Formation energy, Young's modulus, density and bulk modulus calculated for crystals that contain aluminium

This table records the calculated formation energy, Young's modulus, density and bulk modulus for 12 crystals that contain aluminium. All calculations were done with PET-OMat-S in UPET 0.3.1. These calculations did not show whether all of these crystals can be made, and some of them exist only on paper.

```
crystal                formation energy (eV/atom)  Young's modulus (GPa)  density (g/cm³)  bulk modulus (GPa)
AlAgS2 (P3m1)                               -0.69                     31             4.41                76.0
Al3Ga3Sb4As2 (Pm)                           -0.20                     76             4.59                50.2
Ti4AlGeC2 (P-6m2)                           -0.79                    262             4.77               143.6
Sc3Al3Ga2In3BN12 (P3)                       -0.81                    183             4.84               153.0
AlInB10As12 (Cm)                             0.11                    181             5.02               104.7
Al2CuRh (Heusler)                           -0.62                    138             6.80               151.6
AlCoAg (P3m1)                                0.06                    108             7.41               110.4
Ti2Al3AgRu4 (P4mm)                          -0.60                    187             7.83               156.2
Nb2Al3Pt (P6_3/mmc)                         -0.67                    244             8.06               157.5
AlWCN (P3m1)                                -0.26                    161             8.24               208.4
Hf8Al2C3N3 (P3m1)                           -1.19                    294            11.38               177.8
Ta2AlC (R3m)                                -0.55                    279            11.46               188.3
```

The highest density in the table was found for Ta2AlC (11.46 g/cm³), the lowest density for AlAgS2 (4.41 g/cm³). On the whole, the density was higher where the bulk modulus was higher, although the tendency was not strict.

Against this tendency, Sc3Al3Ga2In3BN12 had a higher bulk modulus than AlCoAg (153.0 GPa against 110.4 GPa) but a density that was lower (4.84 g/cm³ against 7.41 g/cm³). A mean density of 8.96 g/cm³ was found for the 4 crystals that contain carbon, and one of 6.12 g/cm³ for all others.